Crystals that contain aluminium: effective electron mass and volume per atom

Calculations with LDA in SIESTA 5.4.2 supplied the effective electron mass and volume per atom shown for the 9 crystals that contain aluminium in this table.

```
crystal        structure  electron mass (mₑ)  volume per atom (Å³)
AlGa3In4Se5S3         Pm                0.11                25.000
Zn2AlAgSe2S2        Fmm2                0.15                21.280
AlAgSeS               Cc                0.17                21.910
Al4C3               R-3m                0.35                11.303
Al3B2As3P2           R3m                0.36                17.863
Al5B2Sb2As5          R3m                0.38                21.178
Al3GaO6               R3                0.40                 8.610
AlCuO2              R-3m                0.69                 9.584
AlB4N5                Cm                0.80                 8.779
```

The effective electron mass ranges from 0.11 mₑ for AlGa3In4Se5S3 to 0.80 mₑ for AlB4N5. Crystals with a larger effective electron mass tend to have a smaller volume per atom, though the trend is not strict. Not every pair follows it, however. For Al5B2Sb2As5 the effective electron mass is 0.38 mₑ and for Al4C3 it is 0.35 mₑ, so Al5B2Sb2As5 has the larger effective electron mass, but its volume per atom of 21.178 Å³ is larger than the 11.303 Å³ found for Al4C3.

Not all of the crystals listed here are necessarily accessible in practice, since calculations of this kind do not settle that question, and some exist only on paper.